Longitudinal speed of sound and minimum optical phonon frequency of crystals that contain zirconium

Tabulated are calculated longitudinal speed of sound and minimum optical phonon frequency (MACE-MPA-0, MACE 0.3.16) for 8 crystals that contain zirconium. The column of mean atomic mass follows directly from each formula.

| crystal | mean atomic mass (u) | longitudinal speed of sound (km/s) | min. optical phonon at Γ (cm⁻¹) |
|---|---|---|---|
| ZrNbPb2O6 (Fm-3m) | 69.5 | 5.2 | -133 |
| ZrHfNb2Si8 (Imm2) | 56.7 | 6.9 | 100 |
| Zr2HfSiO8 (R-3m) | 43.1 | 7.0 | -298 |
| ZrHf4N5 (I4/m) | 87.5 | 6.0 | 91 |
| Zr2HfTiN4 (Pmm2) | 58.1 | 7.2 | 104 |
| Zr3NbO8 (I4/mmm) | 41.2 | 7.6 | -208 |
| Zr3Ti3WN7 (Cm) | 49.9 | 7.0 | 26 |
| ZrGeO4 (P4/nbm) | 38.0 | 7.3 | 141 |

- Extremes of minimum optical phonon frequency: ZrGeO4 at 141 cm⁻¹ and Zr2HfSiO8 at -298 cm⁻¹.
- Sorting by longitudinal speed of sound reveals no consistent pattern in the minimum optical phonon frequency.
- The mean minimum optical phonon frequency is -124 cm⁻¹ for the 4 crystals that contain oxygen and 80 cm⁻¹ for all others.

Where the phonon table shows a negative frequency, the mode is imaginary and the structure is unstable in this form.